For 12 crystals of space group P-6m2, the mean nearest-neighbour distance, density and formation energy were computed with PET-OMAD-S, using UPET 0.3.1. The results are given in the table. Unlike the other columns, the mean atomic mass follows from the chemical formula and needs no calculation.

<table>
<tr><th>crystal</th><th>mean nearest-neighbour distance (Å)</th><th>density (g/cm³)</th><th>mean atomic mass (u)</th><th>formation energy (eV/atom)</th></tr>
<tr><td>Al4AsPS3</td><td>2.4225</td><td>2.99</td><td>34.4</td><td>-0.4925</td></tr>
<tr><td>Cd4As2Se</td><td>2.5731</td><td>5.58</td><td>96.9</td><td>-0.0972</td></tr>
<tr><td>Al2CuAg</td><td>2.6103</td><td>6.34</td><td>56.3</td><td>-0.0962</td></tr>
<tr><td>Cu2AgSn</td><td>2.5301</td><td>8.50</td><td>88.4</td><td>0.1791</td></tr>
<tr><td>ZrNb2RuN4</td><td>2.1820</td><td>8.51</td><td>54.3</td><td>-0.8785</td></tr>
<tr><td>LiHfGa</td><td>2.6333</td><td>8.59</td><td>85.1</td><td>-0.2211</td></tr>
<tr><td>Ag3Sb</td><td>2.8939</td><td>9.63</td><td>111.3</td><td>0.1529</td></tr>
<tr><td>InCuAg2</td><td>2.7361</td><td>9.63</td><td>98.5</td><td>0.1330</td></tr>
<tr><td>Pd2BiSb</td><td>2.7611</td><td>10.69</td><td>135.9</td><td>-0.3846</td></tr>
<tr><td>Hf2NbMoN4</td><td>2.1930</td><td>11.67</td><td>75.2</td><td>-1.3463</td></tr>
<tr><td>Ta2AsP</td><td>2.5384</td><td>11.94</td><td>116.9</td><td>-0.7931</td></tr>
<tr><td>InCuAu2</td><td>2.7253</td><td>13.95</td><td>143.1</td><td>0.0358</td></tr>
</table>

Crystals with a larger mean nearest-neighbour distance mostly have a higher mean atomic mass as well, though this is a tendency and not a strict rule. The trend does not hold for Al2CuAg and Cu2AgSn. The mean nearest-neighbour distance is 2.6103 Å for Al2CuAg and 2.5301 Å for Cu2AgSn, while the mean atomic mass is 56.3 u and 88.4 u respectively, so the mean atomic mass of Al2CuAg is lower. Likewise, LiHfGa has a larger mean nearest-neighbour distance than Ta2AsP (2.6333 Å and 2.5384 Å), but its mean atomic mass is lower than that of Ta2AsP: 85.1 u for LiHfGa compared with 116.9 u for Ta2AsP. With mean nearest-neighbour distances of 2.7361 Å and 2.7253 Å, InCuAg2 and InCuAu2 are hardly different in this respect. Their mean atomic masses, 98.5 u and 143.1 u, are clearly apart.